For 11 crystals of three elements, I ran r2SCAN calculations in VASP and collected the densities of states near the Fermi level in the table below. The mean atomic mass column needs no calculation, since it is fixed by the formula.

```
crystal,structure,DOS within 0.2 eV of the Fermi level (states/eV per atom),mean atomic mass (u)
LaGa2Pt3,P6/mmm,0.3,144
La2BiN,P4/nmm,0.1,125
ZrHf2N,Cmmm,0.4,116
NaCd4As3,R-3m,0.0,87
Zr2SnC,P6_3/mmc,0.4,78
Ge2PbC3,P3m1,0.1,65
HfTi3C4,C2/m,0.1,46
Nb2V3C5,I4/mmm,0.5,40
Ti2VSi3,Amm2,0.6,38
Ti4VN5,Immm,0.5,31
NaCaO2,P4/mmm,1.6,24
```

The extremes of the density of states near the Fermi level are NaCaO2 at 1.6 states/eV per atom and NaCd4As3 at 0.0 states/eV per atom. The density of states near the Fermi level and the mean atomic mass tend to move in opposite directions in this table. ZrHf2N has a higher density of states near the Fermi level than HfTi3C4 (0.4 states/eV per atom vs. 0.1 states/eV per atom), yet the mean atomic mass of ZrHf2N is higher: 116 u vs. 46 u.